Density of states near the Fermi level, maximum shift of a host atom and outward shift of the neighbours of gallium vacancies

This table contains calculated values of density of states near the Fermi level, maximum shift of a host atom and outward shift of the neighbours for 11 gallium vacancies. The calculations used PBE and were carried out in VASP.

```
crystal    crystal structure                                               defect  DOS within 0.4 eV of the Fermi level (states/eV per atom)  max. shift of a host atom (Å)  mean outward shift of neighbours (Å)
AlGaAsN                  R3m                         Ga vacancy, cell of 27 atoms                                                       0.12                          0.453                                 0.183
Ga2PN                   P3m1           Ga vacancy (next to 1 N), cell of 35 atoms                                                       0.12                          0.493                                 0.127
Sc3GaC                 Pm-3m                         Ga vacancy, cell of 34 atoms                                                       0.44                          0.100                                 0.085
Ti2GaAs3               P-6m2                         Ga vacancy, cell of 23 atoms                                                       0.47                          0.070                                 0.001
Zr2Ga                 I4/mcm                         Ga vacancy, cell of 23 atoms                                                       1.03                          0.044                                -0.004
Ti2AlGa                 Cmmm                         Ga vacancy, cell of 31 atoms                                                       0.88                          0.049                                -0.007
Nb2GaC              P6_3/mmc                         Ga vacancy, cell of 31 atoms                                                       0.45                          0.080                                -0.013
Al5Ga2                  R-3m                         Ga vacancy, cell of 27 atoms                                                       0.41                          0.072                                -0.035
Ga4Sb3As                P3m1           Ga vacancy (site 3 of 4), cell of 31 atoms                                                       0.25                          0.359                                -0.300
CaGa2Sb2                R-3m                         Ga vacancy, cell of 34 atoms                                                       0.23                          1.199                                -0.507
Ga2InSb2P               P3m1  Ga vacancy (next to 3 P and 1 Sb), cell of 23 atoms                                                       0.25                          2.205                                -0.527
```

Crystals with a larger maximum shift of a host atom mostly have a lower density of states near the Fermi level. Compare the Ga vacancy in Ga2InSb2P (maximum shift of a host atom 2.205 Å, density of states near the Fermi level 0.25 states/eV per atom) with the Ga vacancy in AlGaAsN (maximum shift of a host atom 0.453 Å, density of states near the Fermi level 0.12 states/eV per atom). Here the crystal with the larger maximum shift of a host atom has the higher density of states near the Fermi level.